The density of states near the Fermi level and mean nearest-neighbour distance given here for 10 crystals of three elements were obtained by calculation, using PBEsol as implemented in VASP 6.6.1.

| crystal | structure | DOS within 0.2 eV of the Fermi level (states/eV per atom) | mean nearest-neighbour distance (Å) |
|---|---|---|---|
| Mn4Fe3Pt | Pmmm | 1.36 | 2.37 |
| Mn3Zn2Au | Cmmm | 0.84 | 2.65 |
| V2In3As3 | R32 | 0.51 | 2.64 |
| NaYBi6 | P4/mmm | 0.48 | 3.41 |
| BeGaPt2 | Heusler | 0.46 | 2.57 |
| Nb4MoN5 | Immm | 0.46 | 2.16 |
| CoNiSi2 | Pmm2 | 0.40 | 2.34 |
| CuHg3S4 | Pmm2 | 0.40 | 2.39 |
| CaHgP | P-62m | 0.38 | 2.86 |
| Ag3SF2 | Immm | 0.28 | 2.35 |

NaYBi6 has the largest mean nearest-neighbour distance in this set, 3.41 Å, while Nb4MoN5 has the smallest, 2.16 Å. There is no clear connection between the mean nearest-neighbour distance and the density of states near the Fermi level among these crystals.